Listed are 12 crystals of the NiAs type. For each, lattice parameter c and mean nearest-neighbour distance were calculated with PBEsol, using Quantum ESPRESSO.

\begin{tabular}{lrr}
\hline
crystal & c (Å) & mean nearest-neighbour distance (Å) \\
\hline
LaTe & 7.9897 & 3.2250 \\
LaP & 7.3368 & 3.0225 \\
SiSn & 7.0453 & 2.8107 \\
CrTe & 6.0398 & 2.7866 \\
LaH & 6.6649 & 2.5957 \\
TiSe & 6.7544 & 2.5705 \\
VSe & 5.7687 & 2.5523 \\
SrO & 6.1566 & 2.5502 \\
AlRu & 7.7842 & 2.5492 \\
FeSb & 4.9406 & 2.5337 \\
BAs & 5.4181 & 2.3055 \\
CrP & 5.9484 & 2.2997 \\
\hline
\end{tabular}

A larger mean nearest-neighbour distance mostly goes with a larger lattice parameter c. The tendency does not hold for CrTe compared with AlRu. Although CrTe has the larger mean nearest-neighbour distance (2.7866 Å, against 2.5492 Å for AlRu), its lattice parameter c of 6.0398 Å is smaller than the 7.7842 Å of AlRu. Lattice parameter c: maximum 7.9897 Å for LaTe, minimum 4.9406 Å for FeSb.